Listed here are 13 crystals that contain indium with their degree of spin polarisation near the Fermi level and maximum atomic spin moment. The values come from calculations with PBE, run in GPAW 26.7.0. All structures were first relaxed with PBEsol. The column of mean atomic masses is taken from the formulas and not from the calculations.

| crystal | degree of spin polarisation (%) | mean atomic mass (u) | max. spin moment of an atom (μB) |
|---|---|---|---|
| CeIn3Cd2Rh (P-4m2) | 56.8 | 116 | 0.55 |
| Li4In2CoAg (R3m) | 28.8 | 53 | 0.59 |
| In3Ni4Au (P-6m2) | 52.9 | 97 | 0.63 |
| Ti3InO6 (R3) | 56.2 | 35 | 0.73 |
| La2InRuO6 (I4/m) | 99.0 | 59 | 0.75 |
| ScInCo6N2 (P4/mmm) | 18.9 | 54 | 0.95 |
| In2Co3Ag3Bi2 (Pmm2) | 33.5 | 115 | 1.23 |
| In2Co3Pd3Bi2 (Pmm2) | 25.4 | 114 | 1.32 |
| In2Co3Ni (Amm2) | 65.7 | 78 | 1.48 |
| In8CdFe (C222) | 28.0 | 109 | 1.72 |
| Mn6ZnInC2 (P4/mmm) | 43.1 | 53 | 1.86 |
| GaIn2FeS6 (P-6m2) | 81.7 | 55 | 2.04 |
| GaIn2FeTe6 (P-6m2) | 25.6 | 112 | 2.11 |

Between ScInCo6N2, at 18.9 %, and La2InRuO6, at 99.0 %, lie all other degrees of spin polarisation near the Fermi level of the table. No clear relation between maximum atomic spin moment and degree of spin polarisation near the Fermi level appears in this table.